Here are 11 crystals that contain zirconium, each with its formation energy and band gap. The numbers come from calculations with LDA, run in GPAW. Not all of these crystals are known to be makeable. Calculations of this kind cannot settle that, and some exist only on paper.

<table>
<tr><th>crystal</th><th>structure</th><th>formation energy (eV/atom)</th><th>band gap (eV)</th></tr>
<tr><td>ZrTiGe2O6</td><td>P4/mmm</td><td>-2.31</td><td>1.1</td></tr>
<tr><td>Sr2ZrSnS2O4</td><td>I4/m</td><td>-2.48</td><td>2.7</td></tr>
<tr><td>Ca2ZrTiO6</td><td>P4/mmm</td><td>-3.45</td><td>1.7</td></tr>
<tr><td>Zr3Si3N8</td><td>R3</td><td>-1.43</td><td>2.4</td></tr>
<tr><td>ZrGe2SnO6</td><td>Fm-3m</td><td>-1.87</td><td>1.7</td></tr>
<tr><td>ZrHfTi2N4</td><td>P2/m</td><td>-2.12</td><td>0.0</td></tr>
<tr><td>ZrHfGe2</td><td>P4/mmm</td><td>-0.75</td><td>0.0</td></tr>
<tr><td>Y4ZrHfSi2O14</td><td>Cm</td><td>-3.66</td><td>4.6</td></tr>
<tr><td>ZrTaCN</td><td>P4/mmm</td><td>-1.38</td><td>0.0</td></tr>
<tr><td>ZrSnPb2O6</td><td>Fm-3m</td><td>-2.25</td><td>2.5</td></tr>
<tr><td>ZrAs2</td><td>Pnma</td><td>-0.95</td><td>0.0</td></tr>
</table>

Crystals that contain oxygen number 6 here. They have a mean band gap of 2.4 eV, while the others have one of 0.5 eV. In most cases, the crystals with the larger band gap show the lower formation energy. Compare Zr3Si3N8 with ZrTiGe2O6. The band gap is 2.4 eV for Zr3Si3N8 and 1.1 eV for ZrTiGe2O6. The formation energy is -1.43 eV/atom for Zr3Si3N8 and -2.31 eV/atom for ZrTiGe2O6. So Zr3Si3N8 has the larger band gap but the higher formation energy.